Mean nearest-neighbour distance, surface energy and band gap in films that contain tellurium, computed values

The table lists 12 films that contain tellurium. For each one it gives the mean nearest-neighbour distance, surface energy and band gap. All values were calculated with WC in SIESTA.

```
crystal	crystal structure	film	mean nearest-neighbour distance (Å)	surface energy (J/m²)	band gap (eV)
NiTe(10-10)	NiAs type	13.8 Å	2.61	0.80	0.00
SrTe(110)	rock salt	4.8 Å	3.14	0.58	2.76
ZnSnTeC(11-20)	R3m	3.8 Å	2.16	0.52	1.31
CdSn2Te3(10-10)	P-3m1	3.9 Å	2.86	0.48	0.32
ZnCdTeSe(11-20)	R3m	6.6 Å	2.53	0.41	1.71
Cu2SnTe3(010)	Imm2	19.3 Å	2.59	0.40	0.00
Zn2TeS(11-20)	R3m	6.1 Å	2.39	0.38	1.85
GeSnTe2(110)	P4/mmm	9.2 Å	2.98	0.32	0.00
PbTe(001)	rock salt	9.7 Å	3.16	0.31	0.86
Ge4SnTe4S(11-20)	R3m	4.2 Å	2.71	0.29	0.76
SnPbTeS(11-20)	R3m	4.3 Å	2.75	0.28	1.27
AgInTe2(11-20)	R3m	9.3 Å	2.76	0.22	0.70
```

Of the crystals listed, 3 contain zinc. Their band gap averages 1.62 eV, against 0.74 eV for the others. Plot mean nearest-neighbour distance against band gap for these crystals. The points show no clear pattern.